The table lists the density of states near the Fermi level and mean nearest-neighbour distance of 11 crystals of space group Fmmm, which we calculate with r2SCAN in the unnamed code. The mean atomic mass does not come from the calculations. It follows from the formula.

| crystal | DOS within 0.2 eV of the Fermi level (states/eV per atom) | mean nearest-neighbour distance (Å) | mean atomic mass (u) |
|---|---|---|---|
| AlW2 | 0.489 | 2.684 | 131.6 |
| HfMoSi | 0.666 | 2.612 | 100.8 |
| TaMoSi | 0.752 | 2.561 | 101.7 |
| ZrMoSi | 0.675 | 2.618 | 71.8 |
| NbW2Si6 | 0.256 | 2.620 | 69.9 |
| TiMoSi | 0.788 | 2.542 | 57.3 |
| Ta3W2 | 0.843 | 2.751 | 182.1 |
| NbMoSi | 0.796 | 2.570 | 72.3 |
| Ta2W3 | 0.561 | 2.751 | 182.7 |
| Ta2F | 0.555 | 2.072 | 127.0 |
| Fe2Co3Pt3 | 0.508 | 2.624 | 109.2 |

For these crystals, knowing the mean nearest-neighbour distance tells us little about the density of states near the Fermi level.